This table contains calculated lattice parameter a and electron mean free path at 300 K for 7 crystals of the CsCl type. Method: PBEsol. Code: unnamed code.

| crystal | a (Å) | electron mean free path at 300 K (nm) |
|---|---|---|
| ZrRu | 3.2318 | 31.5 |
| LiZr | 3.3217 | 3.2 |
| WMo | 3.1410 | 14.2 |
| BaLi | 4.3422 | 3.6 |
| TiRu | 3.0460 | 34.1 |
| BaCd | 4.1504 | 6.8 |
| HfRu | 3.2096 | 47.1 |

Crystals with a longer electron mean free path at 300 K tend to have a smaller lattice parameter a. The trend does not hold for ZrRu relative to WMo: electron mean free path at 300 K 31.5 nm against 14.2 nm, lattice parameter a 3.2318 Å against 3.1410 Å. The crystal with the longer electron mean free path at 300 K thus has the larger lattice parameter a. Within the table, the 3 crystals that contain ruthenium show a mean electron mean free path at 300 K of 37.6 nm, compared with 7.0 nm for those that do not. Replacing one element by the next heavier member of its group does not move the electron mean free path at 300 K consistently in one direction (TiRu 34.1 nm, ZrRu 31.5 nm, HfRu 47.1 nm).